For 15 films with (110) faces I ran LDA calculations in GPAW. The table shows the resulting density of states near the Fermi level and maximum atomic spin moment. Before these calculations, the geometries had already been relaxed with PBEsol.

```
crystal          crystal structure                    film  DOS within 0.2 eV of the Fermi level (states/eV per atom)  max. spin moment of an atom (μB)
TiCo2Sn(110)               Heusler                   8.5 Å                                                       0.90                               0.2
TiMnFe2Sb2(110)                  –  8 Å, Mn at the surface                                                       0.96                               2.8
TiFeSb(110)                      –  8 Å, Ti at the surface                                                       0.98                               1.3
ScTiFe2Sb2(110)                  –  8 Å, Sc at the surface                                                       1.03                               0.3
AlCoCuW(110)                  P4mm                   7.9 Å                                                       0.86                               0.6
Al5Co4Pt(110)               P4/mmm                   7.9 Å                                                       0.79                               0.2
V2PtIr(110)                      –  8 Å, Pt at the surface                                                       1.35                               0.0
TiZnFe2Sb2(110)                  –  8 Å, Zn at the surface                                                       0.95                               0.7
Fe(110)                        bcc                   3.9 Å                                                       1.41                               2.4
Co(110)                        fcc                   8.6 Å                                                       1.16                               1.8
VAu4(110)                     I4/m                  13.6 Å                                                       1.02                               1.8
TiAu2(110)                  I4/mmm                   7.2 Å                                                       0.92                               0.0
FePt(110)                   P4/mmm                   5.7 Å                                                       1.06                               3.0
MnAu4(110)                    I4/m                  13.7 Å                                                       0.38                               3.8
Fe2CoPd(110)                P4/mmm                   5.7 Å                                                       0.76                               2.9
```

I can't see any clear relation between the density of states near the Fermi level and the maximum atomic spin moment in this table. I find almost equal density of states near the Fermi level values for TiMnFe2Sb2(110) and TiZnFe2Sb2(110), 0.96 states/eV per atom and 0.95 states/eV per atom, but a clear gap in the maximum atomic spin moment, 2.8 μB against 0.7 μB.